Using PBE+D3(BJ) as implemented in VASP 6.6.1, we computed the volume per atom and density of 13 crystals of space group P-3m1. The table below summarizes these values. The mean atomic mass listed here is fixed by the formula and is therefore not an outcome of the calculations.

```
crystal	volume per atom (Å³)	density (g/cm³)	mean atomic mass (u)
BN	9.34	2.21	12
Ta4S4Br	18.53	9.28	104
BaSn2	35.16	5.90	125
Ca2PtS2	21.67	5.20	68
Al2Te2O	19.73	5.47	65
Se	31.53	4.16	79
Mg3Sb2	25.28	4.16	63
BiAs	30.64	7.69	142
TiP2O2	13.46	3.50	28
RbAs8	35.29	3.58	76
YPt2S4	18.49	7.79	87
MgH2O2	7.86	2.46	12
Ga2O3	10.68	5.83	37
```

- The volume per atom ranges from 7.86 Å³ for MgH2O2 up to 35.29 Å³ for RbAs8.
- Crystals with a larger volume per atom tend to have a higher mean atomic mass as well.
- The trend does not hold for Mg3Sb2 and YPt2S4. Although the volume per atom of Mg3Sb2, 25.28 Å³, is larger than that of YPt2S4, 18.49 Å³, its mean atomic mass is lower, at 63 u against 87 u.
- The mean volume per atom is 12.93 Å³ among the 4 crystals that contain oxygen and 25.10 Å³ among the rest.